A table of band gaps for crystals of space group P4mm

Calculations with LDA, carried out in FLEUR, give the band gaps of the 6 crystals of space group P4mm listed below. Prior to the calculations reported here, each structure was relaxed with r2SCAN+rVV10. Unlike the other columns, the mean atomic mass is not calculated but follows directly from the formula.

| crystal | mean atomic mass (u) | band gap (eV) |
|---|---|---|
| CdPbSe2 | 119.4 | 0.00 |
| Pb2SeS | 131.4 | 0.20 |
| CdSnO2 | 65.8 | 0.36 |
| GeSnO2 | 55.8 | 0.59 |
| ZnSn3O4 | 60.7 | 1.08 |
| ZnSnO2 | 54.0 | 1.44 |

Among these crystals, the largest band gap belongs to ZnSnO2 (1.44 eV) and the smallest band gap to CdPbSe2 (0.00 eV). Where the mean atomic mass is higher, the band gap is mostly smaller. Against this trend, Pb2SeS has a higher mean atomic mass than CdPbSe2 (131.4 u and 119.4 u), but a band gap that is larger, 0.20 eV as opposed to 0.00 eV.